Crystals that contain calcium compared by formation energy, density and volume per atom

This table holds formation energy, density and volume per atom for 11 crystals that contain calcium. The values come from PBE calculations run in ABINIT 10.8.3. Mean atomic masses are listed for reference. They follow from the formula alone.

```
crystal             mean atomic mass (u)  formation energy (eV/atom)  density (g/cm³)  volume per atom (Å³)
CaZrBi2 (R-3m)                       137                     −0.5583             7.54                  30.3
CaZrP2 (R-3m)                         48                     −1.3056             3.78                  21.2
Ca4TeS3 (Pm-3m)                       48                     −1.9504             3.09                  25.8
Ca4SnPbO8 (P2/m)                      44                     −2.2727             5.26                  13.9
Ca2AsF (P-3m1)                        44                     −1.8385             2.99                  24.2
Ca2SnO4 (Pbam)                        38                     −2.4463             4.64                  13.4
CaCl2 (fluorite)                      37                     −2.4031             2.40                  25.6
BaCaTi2O6 (Fm-3m)                     37                     −3.0567             4.96                  12.4
Ca2PF (P-3m1)                         33                     −1.8903             2.37                  22.8
CaV2O6 (Fm-3m)                        26                     −2.3916             3.81                  11.5
BaCaRe2H18 (P-3m1)                    26                     −0.2503             4.57                   9.4
```

In most pairs, the crystal with the larger volume per atom also has the higher mean atomic mass. CaCl2 and CaZrP2 go against this. The volume per atom is 25.6 Å³ for CaCl2 and 21.2 Å³ for CaZrP2, while the mean atomic mass is 37 u for CaCl2 and 48 u for CaZrP2, so CaCl2 has the lower mean atomic mass despite its larger volume per atom. Of all entries, CaZrBi2 has the largest volume per atom (30.3 Å³) and BaCaRe2H18 the smallest volume per atom (9.4 Å³). Of the crystals in the table, 4 contain oxygen. Their mean volume per atom is 12.8 Å³, and that of the others is 22.8 Å³.